Calculated maximum gap near the Fermi level and maximum atomic spin moment of point defects in crystals that contain oxygen

The maximum gap near the Fermi level and maximum atomic spin moment of 17 point defects in crystals that contain oxygen were computed with LDA. CP2K was used for all runs, and the table shows the results. Before these calculations, the structures had been relaxed with PBE.

| crystal | crystal structure | defect | max. gap near the Fermi level (eV) | max. spin moment of an atom (μB) |
|---|---|---|---|---|
| MnO | R-3m | Mn vacancy, cell of 27 atoms | 0.66 | 4.62 |
| YAlO3 | R32 | Y vacancy, cell of 39 atoms | 3.85 | 0.44 |
| Na2FeO4 | Cmcm | 8.33% Mg | 0.38 | 1.26 |
| NaAlO2 | R-3m | Al vacancy, cell of 51 atoms | 4.23 | 0.43 |
| ScFeBi2O6 | R3 | Bi vacancy (site 2 of 2), cell of 29 atoms | 0.37 | 4.01 |
| TiGeO4 | Cmmm | Ge vacancy, cell of 23 atoms | 1.35 | 1.04 |
| ScIn3O6 | R3 | In vacancy (site 1 of 3), cell of 29 atoms | 1.62 | 0.59 |
| BiFeO3 | R3c | O interstitial, cell of 31 atoms | 0.93 | 3.85 |
| SiO2 | P4_12_12 | Sb-doped, cell of 24 atoms | 3.24 | 0.44 |
| Mg4SiGeO8 | Ima2 | Cu-doped, cell of 28 atoms | 1.48 | 0.60 |
| Y2SiGeO7 | Cm | Cl-doped, cell of 33 atoms | 2.60 | 0.51 |
| Al2O3 | R3m | Ge-doped, cell of 35 atoms | 2.52 | 0.54 |
| TiO2 | P4_2/mnm | Ag-doped, cell of 48 atoms | 1.05 | 0.29 |
| TiSi2O6 | C2 | P-doped, cell of 36 atoms | 1.46 | 0.87 |
| LaYAl2O6 | Imm2 | Cd-doped, cell of 40 atoms | 3.82 | 0.12 |
| Mg2SiO4 | spinel | Mg-on-Si antisite, cell of 56 atoms | 4.65 | 0.30 |
| PbTiO3 | I4/m | 25% V | 1.65 | 1.00 |

In general, a larger maximum gap near the Fermi level goes with a smaller maximum atomic spin moment. Ge-doped Al2O3 and Ag-doped TiO2 go against this. Ge-doped Al2O3 has a larger maximum gap near the Fermi level (2.52 eV against 1.05 eV), yet its maximum atomic spin moment is larger (0.54 μB against 0.29 μB). The 3 crystals that contain iron have a mean maximum atomic spin moment of 3.04 μB. The others have a mean of 0.84 μB.